The values in this table come from MACE-MPA-0 calculations in MACE 0.3.16 and cover the longitudinal speed of sound, transverse speed of sound and elastic constant C11 of 9 crystals that contain bismuth. The formula alone fixes the mean atomic mass, so this column is not a calculated result.

| crystal | longitudinal speed of sound (km/s) | transverse speed of sound (km/s) | C11 (GPa) | mean atomic mass (u) |
|---|---|---|---|---|
| Cu3BiTe4 (I-42m) | 2.8 | 1.10 | 46.90 | 113.8 |
| Be2GeSnBi4 (I-4) | 2.8 | 1.31 | 55.17 | 130.7 |
| Rh2Bi (antifluorite) | 3.7 | 1.34 | 157.76 | 138.3 |
| Pd4Bi3Sb (P-6m2) | 3.3 | 1.50 | 112.64 | 146.8 |
| Mg3BiAs2P (P-6m2) | 3.9 | 1.66 | 64.11 | 66.1 |
| ScAu2BiO4 (P-3m1) | 3.8 | 1.72 | 121.66 | 89.0 |
| RuBiO3 (R3m) | 4.4 | 2.20 | 179.85 | 71.6 |
| Na3Bi2PS6 (P-3m1) | 4.2 | 2.45 | 87.40 | 59.2 |
| Li2BiSbO6 (P4/m) | 5.8 | 3.14 | 180.28 | 44.1 |

A higher longitudinal speed of sound tends to go with a higher elastic constant C11 in this table. Counter to this tendency, the elastic constant C11 of Na3Bi2PS6 (87.40 GPa) is lower than that of Rh2Bi (157.76 GPa), even though the longitudinal speed of sound of Na3Bi2PS6 is higher (4.2 km/s vs 3.7 km/s). The 3 crystals that contain oxygen have a mean elastic constant C11 of 160.60 GPa, the others a mean of 87.33 GPa.